This table gives the density and volume per atom of 11 crystals of space group Pm. The values are results of calculations with PBEsol in GPAW 26.7.0. One column differs in kind. The mean atomic mass follows from the formula and is not a calculated result.

```
crystal     mean atomic mass (u)  density (g/cm³)  volume per atom (Å³)
AuPt                      196.03             20.2                 16.12
AlGaIn2N4                  47.80              6.0                 13.14
TaNbSe5                    95.53              5.8                 27.56
HfTi2MoSi8                 49.57              5.7                 14.44
Ge5Sn3                     89.91              5.5                 27.09
Zn3CdSO3                   48.58              5.5                 14.74
Ga3AlN4                    36.52              5.3                 11.52
Cs4Hg2TeS3                115.66              5.0                 38.71
SiSn                       73.40              4.6                 26.74
Si5Ge2C                    37.21              3.4                 17.94
V3Al3N8                    24.70              3.4                 12.08
```

Among these crystals, the volume per atom of Cs4Hg2TeS3 is largest, namely 38.71 Å³. That of Ga3AlN4 is smallest, namely 11.52 Å³. The mean atomic mass and the volume per atom tend to rise together. Where the mean atomic mass is higher, the volume per atom is mostly larger too. Not every pair follows this. AuPt has a mean atomic mass of 196.03 u, and Ge5Sn3 one of 89.91 u. The volume per atom of AuPt is smaller, however, at 16.12 Å³ compared with 27.09 Å³. HfTi2MoSi8 is a further exception. Its mean atomic mass is higher than that of Si5Ge2C, 49.57 u against 37.21 u. Yet its volume per atom is smaller, 14.44 Å³ against 17.94 Å³. The mean volume per atom is 12.25 Å³ among the 3 crystals that contain aluminium. It is 22.92 Å³ among all other entries.